### Formation energy and band gap computed for a set of crystals that contain bismuth

We ran rev-vdW-DF2 calculations in Quantum ESPRESSO 7.5 on 7 crystals that contain bismuth and collected their formation energy and band gap in the table below.

\begin{tabular}{lrrr}
\hline
crystal & structure & formation energy (eV/atom) & band gap (eV) \\
\hline
PbBi2Te4 & R-3m & -0.2757 & 0.441 \\
GeBi4Te6S & P-3m1 & -0.2508 & 0.395 \\
PbBi4Te7 & P-3m1 & -0.2663 & 0.358 \\
Bi2Sb6SeS11 & Pm & -0.3647 & 0.292 \\
Ge2BiSb3Se8 & Cm & -0.0608 & 0.000 \\
GaBBiAs & R3m & 0.2228 & 0.000 \\
InGeBiTe4 & R3m & -0.1832 & 0.000 \\
\hline
\end{tabular}

Where the formation energy is higher, the band gap is usually smaller. For GeBi4Te6S and Bi2Sb6SeS11 the rule breaks down. The formation energy is −0.2508 eV/atom for GeBi4Te6S and −0.3647 eV/atom for Bi2Sb6SeS11, while the band gap is 0.395 eV for GeBi4Te6S and 0.292 eV for Bi2Sb6SeS11, so the band gap of GeBi4Te6S is larger. The mean band gap is 0.298 eV among the 4 crystals that contain tellurium and 0.097 eV among the rest.